### A table of longitudinal speed of sound and transverse speed of sound for crystals that contain indium

We calculated the longitudinal speed of sound and transverse speed of sound of 18 crystals that contain indium with PET-OMat-S, using UPET. The table shows the results. The mean atomic mass was not calculated with the method above. It follows from the chemical formula.

```
crystal             longitudinal speed of sound (km/s)  mean atomic mass (u)  transverse speed of sound (km/s)
Al2GaIn2N5 (Imm2)                                6.966                    42                               4.0
Sc2Al2GaInN6 (Cm)                                7.406                    34                               3.9
La3InSi (Pm-3m)                                  3.610                   112                               2.2
InCuPd2 (P3m1)                                   3.874                    98                               1.7
ScInN2 (Pmmn)                                    7.008                    47                               4.0
YSc3AlInN6 (Cm)                                  7.641                    37                               4.5
In4AsP3 (P-43m)                                  4.454                    78                               2.5
In4CuAuSn4 (C2)                                  2.874                   119                               1.3
GaIn3Hg2Se8 (C2)                                 2.781                   103                               1.6
AlIn2SbAs2 (Imm2)                                4.117                    88                               2.3
NaInPtPb (F-43m)                                 2.758                   135                               1.1
In4As2PN (P1)                                    4.227                    82                               2.3
Ga2In2As3P (Pmm2)                                4.392                    78                               2.5
YScInN3 (Cm)                                     6.936                    48                               4.1
GaIn2Cu3O6 (C2/m)                                5.530                    49                               2.7
In3CoCu (P3m1)                                   4.016                    93                               2.1
InAs (zinc blende)                               3.974                    95                               2.2
Sc2AlInN4 (Cm)                                   8.098                    36                               4.7
```

Crystals with a higher transverse speed of sound mostly have a higher longitudinal speed of sound as well. The tendency does not hold for YScInN3 and Sc2Al2GaInN6. Although the transverse speed of sound of YScInN3 is higher (4.1 km/s against 3.9 km/s), its longitudinal speed of sound is lower (6.936 km/s against 7.406 km/s). The highest transverse speed of sound belongs to Sc2AlInN4, at 4.7 km/s, while NaInPtPb has the lowest, at 1.1 km/s. On average, the transverse speed of sound is 4.2 km/s for the 5 crystals that contain scandium and 2.2 km/s for the rest.